Work function and surface energy for films that contain platinum

For each of 13 films that contain platinum, the file records the work function and surface energy as calculated with PBE using VASP.

| crystal | crystal structure | film | work function (eV) | surface energy (J/m²) |
|---|---|---|---|---|
| VPt2(100) | Immm | 9.6 Å | 4.700 | 2.224 |
| TiPtSi(010) | Pnma | 5.7 Å | 4.573 | 2.215 |
| ZrTiPt2Si2(100) | Pmn2_1 | 5.8 Å | 4.425 | 2.177 |
| PtRh(11-20) | R-3m | 9.7 Å | 4.963 | 2.069 |
| TiPt(100) | Pmma | 11.6 Å | 4.210 | 1.805 |
| Cu2Pt(100) | C2/m | 7.9 Å | 4.897 | 1.749 |
| PtGe2(100) | Pnnm | 11.7 Å | 4.725 | 1.395 |
| AuPt(10-10) | R-3m | 4.1 Å | 5.544 | 1.219 |
| Al3CuPt(11-20) | P3m1 | 4.2 Å | 4.635 | 1.213 |
| Pt2Si3(11-20) | P6_3/mmc | 5.9 Å | 4.867 | 1.181 |
| HgPd2Pt(010) | C2/m | 8.7 Å | 4.798 | 1.172 |
| Li2PtSb(110) | F-43m | 6.7 Å | 4.038 | 0.719 |
| Na4PdPtAs4(100) | C2/m | 6.8 Å | 2.299 | 0.253 |

AuPt(10-10) has the largest work function of all entries, at 5.544 eV. At the other end is Na4PdPtAs4(100), with 2.299 eV. Across these entries, work function does not follow surface energy in any obvious way.